**Calculated mean nearest-neighbour distance and density of states near the Fermi level of films with (110) faces that contain copper**

In GPAW 26.7.0, with PBEsol, the mean nearest-neighbour distance and density of states near the Fermi level were calculated for 11 films with (110) faces that contain copper, and the table reports the results.

```
crystal,crystal structure,film,mean nearest-neighbour distance (Å),DOS within 0.2 eV of the Fermi level (states/eV per atom)
YCu(110),–,"7 Å, Y at the surface",2.8745,0.9
In6CuAg(110),C2/m,11.7 Å,2.7125,0.4
HfCu(110),CsCl type,11.3 Å,2.6967,1.4
CuSn4(110),Ccce,11.1 Å,2.6561,0.5
CuIr(110),P4/mmm,15.0 Å,2.5997,1.6
Al5Cu7Sn2(110),–,"14 Å, Sn at the surface",2.5534,0.3
Al2NiCu(110),P4/mmm,6.1 Å,2.4683,0.4
Cu(110),fcc,6.3 Å,2.4559,0.3
TiNbCu4(110),Amm2,3.8 Å,2.4444,0.9
AlCo2Cu2(110),Imm2,6.2 Å,2.4260,0.8
AlCoCu(110),half-Heusler,5.8 Å,2.3284,1.3
```

Across this set, the mean nearest-neighbour distance does not follow the density of states near the Fermi level in any clear way.